The table that follows gives calculated values of density and effective hole mass for 15 crystals of space group R3 that contain selenium. All calculations were run in VASP with r2SCAN.

```
crystal      density (g/cm³)  hole mass (mₑ)
Mg3SeS2                2.521            0.76
K6NbVSe8               3.277            1.20
K6NbAsSe8              3.348            1.31
K6NbSbSe8              3.445            1.40
K6TaNbSe8              3.625            1.18
Al2Se3                 3.864            1.26
Zn3SeS2                4.561            0.43
Cr4Se3S3               4.835            0.38
Cd3SeS2                5.002            0.36
Zn5CdSe4S2             5.020            0.36
Na2TaNbSe6             5.324            0.75
Ge7Te6Se               5.852            0.21
Ag6SbPSe6              6.187            0.57
Rh3IrSb4Se4            8.976            0.36
RhIr3Sb4Se4           10.187            0.39
```

Where the density is higher, the effective hole mass is usually smaller. The tendency is not without exceptions. Thus Ag6SbPSe6 has a higher density than Cd3SeS2 (6.187 g/cm³ against 5.002 g/cm³), yet its effective hole mass is larger: 0.57 mₑ compared with 0.36 mₑ. Within this set, K6NbSbSe8 shows the largest effective hole mass and Ge7Te6Se the smallest. A mean effective hole mass of 1.27 mₑ holds for the 4 crystals that contain potassium, and one of 0.53 mₑ for all other entries.